Mean nearest-neighbour distance and density of states near the Fermi level of crystals that contain germanium

We start with a table of 10 crystals that contain germanium. Its columns show the mean nearest-neighbour distance and density of states near the Fermi level, each calculated with GPAW 26.7.0 at the PBE level.

```json
[
  {"crystal": "Si2GeC (P6_3mc)", "mean nearest-neighbour distance (Å)": 2.0548, "DOS within 0.2 eV of the Fermi level (states/eV per atom)": 0.20},
  {"crystal": "ZrSi2Ge2C (P3m1)", "mean nearest-neighbour distance (Å)": 2.2302, "DOS within 0.2 eV of the Fermi level (states/eV per atom)": 0.46},
  {"crystal": "GeSn2C (R3m)", "mean nearest-neighbour distance (Å)": 2.3443, "DOS within 0.2 eV of the Fermi level (states/eV per atom)": 0.19},
  {"crystal": "Co2NiSiGe (P-6m2)", "mean nearest-neighbour distance (Å)": 2.3591, "DOS within 0.2 eV of the Fermi level (states/eV per atom)": 0.91},
  {"crystal": "FeGe (C2/m)", "mean nearest-neighbour distance (Å)": 2.4303, "DOS within 0.2 eV of the Fermi level (states/eV per atom)": 0.64},
  {"crystal": "Si2Ge5Sn (Cm)", "mean nearest-neighbour distance (Å)": 2.4459, "DOS within 0.2 eV of the Fermi level (states/eV per atom)": 0.02},
  {"crystal": "TaSiGe2 (P-4m2)", "mean nearest-neighbour distance (Å)": 2.4763, "DOS within 0.2 eV of the Fermi level (states/eV per atom)": 0.77},
  {"crystal": "SiGe2 (Pnnm)", "mean nearest-neighbour distance (Å)": 2.5473, "DOS within 0.2 eV of the Fermi level (states/eV per atom)": 0.34},
  {"crystal": "TaSiGe (P3_212)", "mean nearest-neighbour distance (Å)": 2.6339, "DOS within 0.2 eV of the Fermi level (states/eV per atom)": 0.36},
  {"crystal": "W3GeSn5 (Fmm2)", "mean nearest-neighbour distance (Å)": 2.8359, "DOS within 0.2 eV of the Fermi level (states/eV per atom)": 0.30}
]
```

The mean nearest-neighbour distance ranges from 2.0548 Å for Si2GeC up to 2.8359 Å for W3GeSn5. There is no clear link between the mean nearest-neighbour distance and the density of states near the Fermi level among these crystals. The mean nearest-neighbour distance of FeGe is 2.4303 Å, very close to the 2.4459 Å of Si2Ge5Sn. Their density of states near the Fermi level, on the other hand, is quite different, at 0.64 states/eV per atom and 0.02 states/eV per atom.